Let's look at 14 crystals that contain aluminium. We use Quantum ESPRESSO 7.5 with PBE to calculate their density, effective electron mass and volume per atom, and the table sums them up. The mean atomic mass in the table doesn't come from the calculations. We get it straight from the formula.

| crystal | structure | density (g/cm³) | electron mass (mₑ) | volume per atom (Å³) | mean atomic mass (u) |
|---|---|---|---|---|---|
| Al2HgTe4 | I-4 | 5.4 | 0.14 | 33.68 | 109.28 |
| Al2SbAs | R3m | 3.9 | 0.08 | 26.77 | 62.66 |
| Al3SbAsP | Cm | 3.5 | 0.34 | 24.54 | 51.43 |
| Al2GaPN2 | P2_1 | 3.7 | 0.23 | 13.65 | 30.45 |
| MgTiAlInN4 | P3m1 | 4.5 | 0.79 | 12.34 | 33.75 |
| ScAlCu2O4 | P-3m1 | 4.7 | 0.59 | 11.65 | 32.88 |
| Li2AlInW4O16 | C2 | 7.0 | 2.47 | 11.26 | 47.79 |
| Sc3AlInN5 | Cm | 5.1 | 0.61 | 11.25 | 34.67 |
| InAlN2 | R-3m | 6.6 | 0.17 | 10.71 | 42.45 |
| AlNO4 | P3_221 | 2.8 | 0.58 | 10.26 | 17.50 |
| YAl10InN12 | P-1 | 4.7 | 0.51 | 9.47 | 26.73 |
| AlGaO3 | R-3 | 5.1 | 0.31 | 9.43 | 28.94 |
| Ga3AlN4 | R-3m | 6.4 | 0.26 | 9.41 | 36.52 |
| AlB3N4 | Cm | 3.4 | 0.49 | 7.13 | 14.43 |

When the mean atomic mass goes up, the volume per atom mostly goes up with it. Not every pair follows it. InAlN2 has a mean atomic mass of 42.45 u and Al2GaPN2 one of 30.45 u, but the volume per atom of InAlN2 is 10.71 Å³, which is smaller than the 13.65 Å³ of Al2GaPN2. We also see it for Ga3AlN4 compared with ScAlCu2O4: Ga3AlN4 has the higher mean atomic mass, 36.52 u to 32.88 u, while its volume per atom of 9.41 Å³ is smaller than the 11.65 Å³ we get for ScAlCu2O4. The volume per atom runs from 7.13 Å³ for AlB3N4 up to 33.68 Å³ for Al2HgTe4. If we split the table, the 8 crystals that contain nitrogen average 10.53 Å³ in volume per atom, while the rest average 19.55 Å³.